# Table of mean nearest-neighbour distance and surface energy, films with (11-20) faces

The table below lists mean nearest-neighbour distance and surface energy for 12 films with (11-20) faces. All values were calculated with PET-OMAD-S in UPET 0.3.1.

```
crystal          crystal structure   film  mean nearest-neighbour distance (Å)  surface energy (J/m²)
AlBN2(11-20)                   R3m  8.5 Å                                 1.60                    1.3
ScGaN2(11-20)                 P3m1  6.7 Å                                 1.93                    1.4
TiBeB(11-20)                 P-6m2  8.2 Å                                 2.00                    3.5
ZrMoN2(11-20)                P-6m2  5.9 Å                                 2.07                    2.3
Re3N(11-20)                  P-6m2  4.2 Å                                 2.13                    3.7
GaSbP6(11-20)                  R3m  7.3 Å                                 2.28                    0.4
GaAlP2(11-20)                  R3m  3.9 Å                                 2.29                    0.8
AlGaSbAs(11-20)                R3m  6.4 Å                                 2.50                    0.6
Cd2TeSe(11-20)                P3m1  4.4 Å                                 2.62                    0.2
CuAuSnBi(11-20)               P3m1  8.7 Å                                 2.65                    0.7
SnTeSe(11-20)                 P3m1  6.2 Å                                 2.72                    0.4
Pb2SeS(11-20)                 R-3m  6.5 Å                                 2.82                    0.6
```

Sorting by mean nearest-neighbour distance roughly reverses the order by surface energy. A larger mean nearest-neighbour distance mostly means a lower surface energy. The trend fails for Re3N(11-20) and AlBN2(11-20). Of the two, Re3N(11-20) has the larger mean nearest-neighbour distance, at 2.13 Å against 1.60 Å. Yet its surface energy of 3.7 J/m² is higher than the 1.3 J/m² of AlBN2(11-20).

The surface energy of Re3N(11-20) is the highest in the set (3.7 J/m²). The surface energy of Cd2TeSe(11-20) is the lowest (0.2 J/m²). The 4 crystals that contain nitrogen have a mean surface energy of 2.2 J/m². The others average 0.9 J/m².